Here we collect 8 thallium-doped crystals and list their distance to the site's neighbours and substitution energy. All values were calculated with HSE06, using the unnamed plane-wave code.

```json
[
  {"crystal": "ScSiSe3", "crystal structure": "–", "defect": "Tl-doped, sheet, cell of 40 atoms", "mean distance to neighbours (Å)": 2.63, "substitution energy (eV)": 2.22},
  {"crystal": "Sc2AlSi2", "crystal structure": "P4/mbm", "defect": "Tl-doped, cell of 30 atoms", "mean distance to neighbours (Å)": 2.75, "substitution energy (eV)": 1.46},
  {"crystal": "In2SnBi2", "crystal structure": "C2/m", "defect": "Tl-doped, cell of 30 atoms", "mean distance to neighbours (Å)": 3.21, "substitution energy (eV)": -0.03},
  {"crystal": "InBiO3", "crystal structure": "R3c", "defect": "Tl-doped, cell of 40 atoms", "mean distance to neighbours (Å)": 2.27, "substitution energy (eV)": 2.67},
  {"crystal": "InAg2BSe4", "crystal structure": "I-4", "defect": "Tl-doped, cell of 32 atoms", "mean distance to neighbours (Å)": 2.67, "substitution energy (eV)": 1.07},
  {"crystal": "AlAgO2", "crystal structure": "P6_3/mmc", "defect": "Tl-doped, cell of 32 atoms", "mean distance to neighbours (Å)": 2.16, "substitution energy (eV)": 8.37},
  {"crystal": "Mg2Pt", "crystal structure": "I4/mcm", "defect": "Tl-doped, cell of 24 atoms", "mean distance to neighbours (Å)": 2.85, "substitution energy (eV)": 0.89},
  {"crystal": "In3AgP2Se2", "crystal structure": "P-4m2", "defect": "Tl-doped, cell of 32 atoms", "mean distance to neighbours (Å)": 2.60, "substitution energy (eV)": 0.99}
]
```

In most cases, going to a crystal with a higher substitution energy brings a smaller distance to the site's neighbours. A counterexample is Tl-doped Sc2AlSi2, which has a higher substitution energy than Tl-doped In3AgP2Se2 (1.46 eV against 0.99 eV) and still a distance to the site's neighbours that is larger (2.75 Å against 2.60 Å). Of all the crystals listed, Tl-doped AlAgO2 has the highest substitution energy (8.37 eV) and Tl-doped In2SnBi2 the lowest (-0.03 eV).

Each defect is taken as neutral, and any atom added or removed is exchanged with the pure element.